# Table of densities of states near the Fermi level for crystals of three elements

The following table holds calculated densities of states near the Fermi level for 17 crystals of three elements. The calculations used PBE+SOC and were run in VASP. All structures used here had first been relaxed with PBEsol. Mean atomic masses are given by the formula of each crystal and are not calculated results.

| crystal | structure | mean atomic mass (u) | DOS within 0.2 eV of the Fermi level (states/eV per atom) |
|---|---|---|---|
| Ca2Sn3Pb3 | P-4m2 | 132.24 | 0.40 |
| GeSn2Pb | Pmm2 | 129.31 | 0.12 |
| ZnSiBi2 | P4/mmm | 127.86 | 0.52 |
| SiGe2Pb | Pmm2 | 95.14 | 0.08 |
| InSn2N | P6_3/mmc | 91.56 | 0.36 |
| W2Si3Ge | Amm2 | 87.43 | 0.11 |
| CdRhGe3 | I4mm | 86.64 | 0.36 |
| Hf3MoN4 | P-6m2 | 85.93 | 0.52 |
| ZnSiSb2 | P4/mmm | 84.25 | 0.45 |
| Zn3CuSn2 | Pmm2 | 82.85 | 0.32 |
| Si2Sn5C | P3m1 | 82.72 | 0.30 |
| Hf3TiN4 | P-6m2 | 79.92 | 0.27 |
| HfTiC2 | Pmmn | 62.59 | 0.14 |
| ZnSiAs2 | P4/mmm | 60.83 | 0.44 |
| WSiC2 | P3m1 | 58.99 | 0.32 |
| Ti2InN | P6_3/mmc | 56.14 | 0.56 |
| ZnSiP2 | P4/mmm | 38.85 | 0.39 |

With 0.56 states/eV per atom, Ti2InN has the highest density of states near the Fermi level of all, while the density of states near the Fermi level of SiGe2Pb, 0.08 states/eV per atom, is the lowest in the table. Knowing the mean atomic mass of a crystal here says little about its density of states near the Fermi level. Similar mean atomic masses, 87.43 u and 86.64 u, go with clearly different densities of states near the Fermi level in W2Si3Ge and CdRhGe3: 0.11 states/eV per atom and 0.36 states/eV per atom.